# Work function and density of states near the Fermi level across films that contain tantalum

For 15 films that contain tantalum, the work function and density of states near the Fermi level were calculated with LDA. The calculations were run in SIESTA 5.4.2, and the results are collected in the table below. Structural relaxation preceded these calculations and was done with PBEsol.

| crystal | crystal structure | film | work function (eV) | DOS within 0.2 eV of the Fermi level (states/eV per atom) |
|---|---|---|---|---|
| TaW3Si8(010) | Cmmm | 3.9 Å | 4.6 | 0.975 |
| HfTi2Ta2Si2Ge2(001) | – | 13 Å, Ti at the surface | 4.4 | 0.968 |
| TaGaAs(001) | C2 | 18.0 Å | 4.3 | 0.508 |
| Ti10Ta5Bi3Sb2(110) | – | 12 Å, Sb at the surface | 4.1 | 0.868 |
| TaC(110) | rock salt | 9.4 Å | 4.1 | 0.372 |
| TaNbN2(11-20) | P-6m2 | 7.4 Å | 3.9 | 0.506 |
| TaSiSn(0001) | – | 9 Å, Sn at the surface | 3.9 | 0.706 |
| Ta5Re2W5Mo3(100) | – | 8 Å, Re at the surface | 3.9 | 0.993 |
| HfTaN2(11-20) | P-6m2 | 9.0 Å | 3.9 | 0.482 |
| Ta5Nb2W5Mo3(100) | – | 8 Å, Nb at the surface | 3.7 | 1.107 |
| TaNbC2(110) | P4/mmm | 6.7 Å | 3.6 | 0.406 |
| ZrTaC2(11-20) | R-3m | 8.0 Å | 3.6 | 0.293 |
| Ta2W(100) | Fmmm | 8.1 Å | 3.5 | 0.956 |
| Ta3Nb2W5(100) | – | 8 Å, Nb at the surface | 3.5 | 1.040 |
| Ta2C(10-10) | CdI2 type | 13.4 Å | 3.3 | 0.617 |

Knowing the work function of a crystal in this table says little about its density of states near the Fermi level. The 5 crystals that contain tungsten have a mean density of states near the Fermi level of 1.014 states/eV per atom. For the others, the mean is 0.573 states/eV per atom.